**Films that contain gallium: electron affinity, band gap and ionisation energy**

The table below gives the electron affinity, band gap and ionisation energy of 15 films that contain gallium. All values come from SCAN calculations carried out in VASP 6.6.1. A relaxation with r2SCAN precedes these calculations and fixes the crystal structures.

```
crystal,crystal structure,film,electron affinity (eV),band gap (eV),ionisation energy (eV)
GaAlAs2(100),Pmn2_1,4.0 Å,3.66,2.011,5.667
Ga2InSb3(100),I-4m2,8.9 Å,4.07,0.528,4.601
Al3Ga2Sb5(100),Imm2,6.5 Å,4.79,0.181,4.967
LiGaO2(010),Pna2_1,9.6 Å,3.51,3.261,6.771
Al4GaSb5(100),Imm2,4.4 Å,3.72,1.562,5.282
AlGa2B3N6(010),Cm,4.3 Å,4.10,1.037,5.139
Ga2InAs3(010),Imm2,18.7 Å,4.28,0.761,5.044
AlGa2Sb3(11-20),P3m1,8.8 Å,4.00,0.794,4.794
Ga2SbAs(11-20),P3m1,10.6 Å,4.03,0.916,4.947
Ga2O3(0001),R-3c,6.7 Å,3.71,3.587,7.300
GaInSb2(11-20),R3m,9.1 Å,3.99,0.699,4.692
Al4GaAsP4(11-20),R3m,3.9 Å,3.69,2.466,6.159
AgGaS2(110),I-42d,6.1 Å,3.87,2.328,6.195
Al2GaSb3(11-20),P3m1,4.3 Å,3.73,1.495,5.221
GaAs(110),zinc blende,16.0 Å,3.98,1.090,5.070
```

The table shows a general tendency for the band gap to drop as the electron affinity grows. Compare AlGa2B3N6(010) with GaInSb2(11-20). The electron affinity of AlGa2B3N6(010) is larger (4.10 eV against 3.99 eV), while its band gap is larger (1.037 eV against 0.699 eV). Another exception involves Ga2InAs3(010) and Ga2InSb3(100). Although Ga2InAs3(010) has the larger electron affinity of the two, 4.28 eV compared with 4.07 eV, its band gap (0.761 eV) is larger than that of Ga2InSb3(100) (0.528 eV). Consider GaAlAs2(100) and Ga2O3(0001). Their electron affinity nearly coincides at 3.66 eV and 3.71 eV, while the band gap takes the distinct values 2.011 eV and 3.587 eV.